Calculated lattice parameter a and lattice parameter b for crystals of space group Immm that contain copper

The 9 crystals of space group Immm that contain copper in the table come with their lattice parameter a and lattice parameter b. These are PBEsol results from Quantum ESPRESSO.

| crystal | a (Å) | b (Å) |
|---|---|---|
| Cu2Pt | 2.6897 | 3.587 |
| NiCu2 | 2.4828 | 3.524 |
| Co2NiCu2 | 2.4747 | 3.494 |
| Co2Cu3 | 2.4449 | 3.667 |
| Ba2CuO3 | 3.7839 | 4.097 |
| CuPb2O3 | 3.4766 | 3.944 |
| Ca2CuO3 | 3.2281 | 3.780 |
| Sr2CuO3 | 3.4841 | 3.915 |
| Al2Cu | 2.7609 | 3.737 |

On the whole, the lattice parameter a is larger in crystals whose lattice parameter b is larger. Compare Co2Cu3 (lattice parameter b 3.667 Å, lattice parameter a 2.4449 Å) with NiCu2 (lattice parameter b 3.524 Å, lattice parameter a 2.4828 Å). Here the crystal with the larger lattice parameter b has the smaller lattice parameter a. The lattice parameter a ranges from 2.4449 Å for Co2Cu3 to 3.7839 Å for Ba2CuO3. The series Ca2CuO3 3.2281 Å, Sr2CuO3 3.4841 Å, Ba2CuO3 3.7839 Å changes one element down a group. The lattice parameter a goes up with every step.